## Computed lattice parameter a and density of crystals of space group P4mm that contain nitrogen

Recorded below are the lattice parameter a and density of 9 crystals of space group P4mm that contain nitrogen. Every value was calculated with PET-MAD-S 1.6 using UPET.

\begin{tabular}{lrr}
\hline
crystal & a (Å) & density (g/cm³) \\
\hline
In3Au3Bi2N2 & 4.397 & 10.72 \\
In3Au3Sb2N2 & 4.328 & 9.68 \\
In3Au3As2N2 & 4.257 & 9.36 \\
In3Au3P2N2 & 4.233 & 8.81 \\
Th2BrN2Cl & 4.069 & 8.16 \\
BaSrZn2N2F2 & 3.735 & 5.78 \\
YSc4GaN6 & 3.198 & 4.98 \\
Sc2GaInN4 & 3.186 & 6.12 \\
Nb2Si2CN & 3.174 & 6.40 \\
\hline
\end{tabular}

- The density and the lattice parameter a broadly go together: crystals whose density is higher mostly have a larger lattice parameter a.
- Nb2Si2CN and BaSrZn2N2F2 do not fit the pattern. With 6.40 g/cm³, Nb2Si2CN has a higher density than BaSrZn2N2F2 with 5.78 g/cm³, yet the lattice parameter a of Nb2Si2CN (3.174 Å) is smaller than that of BaSrZn2N2F2 (3.735 Å).
- Each step down the group gives a higher value of lattice parameter a: In3Au3P2N2 4.233 Å, In3Au3As2N2 4.257 Å, In3Au3Sb2N2 4.328 Å, In3Au3Bi2N2 4.397 Å.
- No crystal in the table exceeds In3Au3Bi2N2 in lattice parameter a (4.397 Å), and none falls below Nb2Si2CN (3.174 Å).
- Dividing the table by whether the crystals contain gold gives a mean lattice parameter a of 4.304 Å for the 4 that do and 3.472 Å for those that do not.

The calculations cannot tell whether each of these crystals can be made, and a number of them are purely hypothetical.